**Calculated band gap, mean nearest-neighbour distance, formation energy and density of crystals that contain magnesium**

Here you will find 20 crystals that contain magnesium with their band gap, mean nearest-neighbour distance, formation energy and density, each value calculated using LDA as implemented in GPAW.

| crystal | structure | band gap (eV) | mean nearest-neighbour distance (Å) | formation energy (eV/atom) | density (g/cm³) |
|---|---|---|---|---|---|
| MgZnSi2O6 | R3 | 4.85 | 1.81 | -2.808 | 4.62 |
| Mg2TiGeO6 | R3 | 3.30 | 1.89 | -2.880 | 4.53 |
| MgGeN2 | Pna2_1 | 3.02 | 1.90 | -0.862 | 4.50 |
| MgBeHgS3 | P3m1 | 1.28 | 2.26 | -0.879 | 4.58 |
| MgZn3S4 | P3m1 | 2.26 | 2.30 | -1.049 | 3.75 |
| Mg2SnPF3 | P4/mmm | 0.00 | 2.38 | -1.833 | 3.59 |
| Mg4TeSeS2 | P3m1 | 1.38 | 2.49 | -1.247 | 3.05 |
| Mg6Te2SeS3 | P3m1 | 1.34 | 2.49 | -1.206 | 3.12 |
| Mg4Te2SeS | Pm | 1.80 | 2.54 | -1.083 | 3.50 |
| Mg4Ni3AgSb4 | P-43m | 0.00 | 2.59 | -0.419 | 6.52 |
| MgCu2Ge | Heusler | 0.00 | 2.60 | -0.045 | 6.91 |
| Mg3SiTe | Pmmm | 0.00 | 2.60 | -0.166 | 2.96 |
| CaMg2P2 | P-3m1 | 1.19 | 2.61 | -1.019 | 2.44 |
| MgPbSe2 | R3m | 0.97 | 2.63 | -0.700 | 5.31 |
| MgZnTe2 | P3m1 | 1.29 | 2.63 | -0.592 | 4.87 |
| SrMg2As2 | P-3m1 | 1.20 | 2.74 | -0.997 | 3.99 |
| Mg5HgTe6 | P3m1 | 0.87 | 2.76 | -0.724 | 4.65 |
| MgAgPdSn | F-43m | 0.00 | 2.80 | -0.426 | 8.78 |
| Na2Mg3Te4 | P-43m | 2.11 | 2.84 | -0.794 | 3.63 |
| Mg4Sc | I4/m | 0.00 | 3.03 | 0.027 | 2.18 |

- The formation energy mostly runs against the band gap. Crystals whose band gap is larger generally show a lower formation energy.
- A case that breaks the pattern is Na2Mg3Te4. Its band gap of 2.11 eV is larger than the 0.00 eV of Mg2SnPF3, and yet its formation energy, at -0.794 eV/atom, is higher than the -1.833 eV/atom of Mg2SnPF3.
- Of all entries, Mg4Sc has the highest formation energy (0.027 eV/atom) and Mg2TiGeO6 has the lowest formation energy (-2.880 eV/atom).